# Layer spacing, energy above the bulk and mean nearest-neighbour distance for a set of sheets that contain tellurium

We calculated layer spacing, energy above the bulk and mean nearest-neighbour distance for 9 sheets that contain tellurium with vdW-DF-C09. SIESTA was used for all runs. The results are listed below.

```
crystal         form  layer spacing (Å)  energy above the bulk (J/m²)  mean nearest-neighbour distance (Å)
Mo2Te3Se    2 layers              6.896                          0.48                               2.6476
Bi2Te3      2 layers             10.245                          0.45                               3.1122
GeBi2Te3Se  2 layers             13.753                          0.52                               3.0030
BiSbTe3     2 layers             10.184                          0.46                               3.0646
GeBi2Te4    2 layers             13.776                          0.44                               3.0450
InSbTe2Se   2 layers              9.754                          0.46                               2.9449
Sb2Te2Se    2 layers              9.903                          0.50                               2.9831
ScSbTe2Se   3 layers              9.960                          0.76                               2.8895
WMoTe2S2    2 layers              6.536                          0.70                               2.5276
```

Where the energy above the bulk is higher, the mean nearest-neighbour distance is mostly smaller. An exception: GeBi2Te3Se has a higher energy above the bulk than Mo2Te3Se (0.52 J/m² against 0.48 J/m²), yet its mean nearest-neighbour distance of 3.0030 Å is larger than the 2.6476 Å of Mo2Te3Se. The 4 crystals that contain bismuth have a mean energy above the bulk of 0.47 J/m². The others have a mean of 0.58 J/m². ScSbTe2Se and GeBi2Te4 mark the two ends of the energy above the bulk range. The value is 0.76 J/m² for ScSbTe2Se and 0.44 J/m² for GeBi2Te4.